## Calculated formation energy, mean nearest-neighbour distance and band gap of crystals that contain selenium

Calculated formation energy, mean nearest-neighbour distance and band gap are given below for 8 crystals that contain selenium. All values were obtained with r2SCAN using VASP.

```
crystal   structure  formation energy (eV/atom)  mean nearest-neighbour distance (Å)  band gap (eV)
Sn3TeSe2       C2/c                       −0.35                                 2.99           0.00
InSe      NiAs type                       −0.51                                 2.95           0.00
NaBiSe2        P3m1                       −0.70                                 2.75           1.51
CsTe2Se6       R-3m                       −0.09                                 2.73           0.00
Cd4SeS3        C2/m                       −0.69                                 2.72           0.35
CuGeBiSe        R3m                       −0.05                                 2.49           0.00
Co2SeS        P-6m2                       −0.20                                 2.36           0.00
As2SeO2      I4/mmm                       −0.45                                 2.29           0.00
```

The formation energy and the band gap tend to move in opposite directions across the table. In terms of formation energy, CuGeBiSe comes top with −0.05 eV/atom and NaBiSe2 bottom with −0.70 eV/atom.